For 12 films that contain tellurium we have calculated the minimum direct gap and electron affinity with PBEsol, using CP2K, and the results are collected in the following table. Before these calculations were made, the structures were relaxed with r2SCAN, a different method.

```
crystal             crystal structure    film  minimum direct gap (eV)  electron affinity (eV)
Pb6Te5Se(10-10)                 P-3m1   7.8 Å                      0.6                    4.15
HfTe2(001)                      Fd-3m   5.6 Å                      0.7                    4.63
CdPb4Te5(110)                    I4/m  21.2 Å                      0.7                    4.08
Bi2TeO2(101)                   I4/mmm  11.4 Å                      0.8                    3.44
Ge2Sb2Te5(010)                     Cm   6.0 Å                      0.8                    3.88
BaMo3Te3(0001)                 P6_3/m   4.6 Å                      0.9                    3.82
SnPbTeSe(11-20)                   R3m   8.8 Å                      0.9                    3.77
ZnCd2Hg3Te3S3(010)                 Cm   6.5 Å                      1.0                    4.35
CdTe(10-10)                  wurtzite   4.0 Å                      1.8                    3.59
MgCdTe2(11-20)                    R3m   9.2 Å                      1.9                    3.67
BaTeO3(001)                    P2_1/m  13.5 Å                      2.7                    2.48
MgZnTe2(11-20)                   P3m1   4.4 Å                      2.9                    2.98
```

- The largest minimum direct gap in the table belongs to MgZnTe2(11-20) (2.9 eV), the smallest to Pb6Te5Se(10-10) (0.6 eV).
- Crystals with a larger minimum direct gap tend to have a smaller electron affinity, though the rule is not without exceptions.
- ZnCd2Hg3Te3S3(010) is an exception: its minimum direct gap is larger than that of Bi2TeO2(101) (1.0 eV against 0.8 eV), yet its electron affinity is larger, 4.35 eV against 3.44 eV.
- Among the 3 crystals that contain lead, the mean minimum direct gap is 0.7 eV. The remaining crystals have a mean of 1.5 eV.